## Table of maximum atomic spin moment and density of states near the Fermi level for point defects in crystals that contain iron

This entry lists 13 point defects in crystals that contain iron together with their maximum atomic spin moment and density of states near the Fermi level, which I obtained from AM05 calculations in SIESTA. Before these calculations I relaxed the structures with PBEsol.

\begin{tabular}{lrrrr}
\hline
crystal & crystal structure & defect & max. spin moment of an atom (μB) & DOS within 0.4 eV of the Fermi level (states/eV per atom) \\
\hline
FeCoB2 & I-4m2 & 25\% Cu & 1.152 & 0.56 \\
Hf6Ga2Fe & P-62m & Fe-on-Hf antisite (13-fold site), cell of 27 atoms & 2.345 & 0.97 \\
Fe2CoNi & P4/mmm & 16.7\% Mn & 2.535 & 1.19 \\
Fe7CoNi6 & P4/mmm & 16.7\% Cu & 2.554 & 0.98 \\
MnFeCo3Ni3 & P-4m2 & 8.33\% Cu & 2.634 & 1.21 \\
CrAl2FeCo4 & R-3m & 25\% Cd & 2.656 & 0.82 \\
ZnFe2Ni3 & P4/mmm & 16.7\% Pt & 2.679 & 0.72 \\
Fe3Co2Ni & P4/mmm & 8.33\% Pt & 2.811 & 0.95 \\
Fe5Co4Pd & P4/mmm & 25\% Ru & 2.825 & 1.03 \\
Fe2Co2Ni7Pt & Pmm2 & 14.3\% Cu & 2.842 & 1.04 \\
FePd3 & Cu3Au type & Fe-on-Pd antisite, cell of 32 atoms & 3.206 & 0.94 \\
MnFeNi4Pd2 & Pm & 25\% Pt & 3.509 & 0.87 \\
KLaTaFeO6 & P4mm & O vacancy (site 2 of 4), cell of 29 atoms & 3.629 & 0.28 \\
\hline
\end{tabular}

Knowing the density of states near the Fermi level of a crystal in this table tells me little about its maximum atomic spin moment. The 7 crystals that contain nickel have a mean density of states near the Fermi level of 0.99 states/eV per atom, the others one of 0.77 states/eV per atom. In this set the density of states near the Fermi level is lowest for the O vacancy in KLaTaFeO6 (0.28 states/eV per atom) and highest for MnFeCo3Ni3 with 8.33% Cu (1.21 states/eV per atom).